Maximum shift of a host atom and defect formation energy of point defects in crystals that contain tellurium

Below are calculated maximum shift of a host atom and defect formation energy for 14 point defects in crystals that contain tellurium. Method: r2SCAN, program: VASP 6.6.1.

```
crystal      crystal structure                                                      defect  max. shift of a host atom (Å)  defect formation energy (eV)
Al2TeSe                      –                  Se-on-Te antisite, sheet, cell of 36 atoms                          0.088                         -0.91
Zn6TeSe3S2                P3m1            Se-on-S antisite (site 2 of 2), cell of 36 atoms                          0.102                          0.15
CdHg2Te2Se                P3m1                         Te-on-Se antisite, cell of 24 atoms                          0.136                          0.22
Pb4TeSe2S                 C2/m                          Te-on-S antisite, cell of 32 atoms                          0.173                          0.38
Zn4TeSe3                 P-43m                         Te-on-Se antisite, cell of 32 atoms                          0.136                          0.63
MgCd2Hg3Te6               P3m1        Te vacancy (next to 3 Hg and 1 Mg), cell of 35 atoms                          1.807                          1.41
Mg2CdHgTe4                  Pm                         Te-on-Hg antisite, cell of 32 atoms                          0.298                          1.85
Hg2TeS                  P6_3mc                            S interstitial, cell of 33 atoms                          0.533                          2.06
SnPb4TeSe4                 R3m                           Sn interstitial, cell of 31 atoms                          1.060                          2.70
Cd4HgTe3Se2               Imm2                  Se vacancy (site 2 of 2), cell of 29 atoms                          0.845                          2.87
Cd5Te4S                    R3m                  Cd vacancy (site 2 of 5), cell of 29 atoms                          0.307                          3.18
Mg2ZnCd2Te5                 Cm  Te vacancy (next to 1 Cd, 2 Mg and 1 Zn), cell of 29 atoms                          1.242                          3.31
Sr3Te2Se                 P-6m2        Sr vacancy (next to 3 Se and 3 Te), cell of 23 atoms                          0.518                          6.37
Li2ZrTeO6                   R3                                Zr vacancy, cell of 39 atoms                          2.436                         17.04
```

The Zr vacancy in Li2ZrTeO6 has the largest maximum shift of a host atom in the table at 2.436 Å, and the Se-on-Te antisite in Al2TeSe the smallest at 0.088 Å. On the whole, maximum shift of a host atom goes up with defect formation energy: where the defect formation energy is higher, the maximum shift of a host atom tends to be larger too. This does not hold for the Cd vacancy in Cd5Te4S and the Te vacancy in MgCd2Hg3Te6, though: the defect formation energy of the Cd vacancy in Cd5Te4S is higher (3.18 eV compared with 1.41 eV), yet its maximum shift of a host atom is smaller than that of the Te vacancy in MgCd2Hg3Te6 (0.307 Å compared with 1.807 Å). Splitting the table: 8 crystals contain selenium, and their mean maximum shift of a host atom is 0.382 Å, against 1.104 Å for the remaining ones. Note on the defects: they are neutral, and atoms are exchanged with the pure elements in the energies.